Computed electron affinity and band gap for films with (010) faces

Below are 19 films with (010) faces. Their electron affinity and band gap were calculated with PBEsol. The program was GPAW 26.7.0. These calculations start from structures relaxed with r2SCAN.

```
crystal           crystal structure              film  electron affinity (eV)  band gap (eV)
Si5Sn(010)                     Imm2   5.9 Å, H-capped                    3.11            1.1
MgCd2Te2Se(010)                  Cm             9.0 Å                    3.91            1.8
Si3Sn(010)                     Fmm2  14.5 Å, H-capped                    3.92            0.4
Ga2In2SbAs3(010)                 Cm             4.2 Å                    3.54            1.5
Al2InBi2As(010)                  Cm             4.5 Å                    3.40            1.3
AlGa3As3P(010)                   Cm             4.0 Å                    3.58            1.8
BeCd4Te3Se2(010)                 Cm             4.3 Å                    3.30            2.3
TiSiO4(010)                    Cmmm             6.3 Å                    6.39            1.3
Al2Ga2AsP3(010)                  Cm             5.9 Å                    4.99            0.4
Al3Ga2P5(010)                    Cm             5.8 Å                    5.06            0.4
Al2GaSb2As(010)                Imm2            19.1 Å                    4.14            0.5
PbSnS2(010)                    Amm2            10.3 Å                    3.93            0.9
CaH2(010)                      Pnma             5.4 Å                    1.25            3.3
GaIn3P4(010)                     Cm             4.1 Å                    3.57            2.0
BiSeI(010)                     Pnma             8.5 Å                    3.75            1.8
Pb3Se2S(010)                   Immm             9.1 Å                    3.61            0.8
Al3SbPN(010)                     Cm             7.3 Å                    3.84            1.1
Ga3In2As5(010)                   Cm             6.2 Å                    4.60            0.4
Al2GaSb3(010)                  Imm2            13.1 Å                    4.00            0.6
```

MgCd2Te2Se(010) and Si3Sn(010) have nearly the same electron affinity: 3.91 eV and 3.92 eV. Their band gaps differ clearly: 1.8 eV and 0.4 eV. The electron affinity and the band gap tend to move in opposite directions. There may be exceptions. The tendency does not hold for TiSiO4(010) and Si3Sn(010). The electron affinity of TiSiO4(010) is 6.39 eV, that of Si3Sn(010) is 3.92 eV. The band gap of TiSiO4(010) is 1.3 eV, that of Si3Sn(010) is 0.4 eV, so it is larger for TiSiO4(010). MgCd2Te2Se(010) and Si5Sn(010) also depart from the tendency: MgCd2Te2Se(010) has the larger electron affinity (3.91 eV against 3.11 eV), yet its band gap is larger (1.8 eV against 1.1 eV).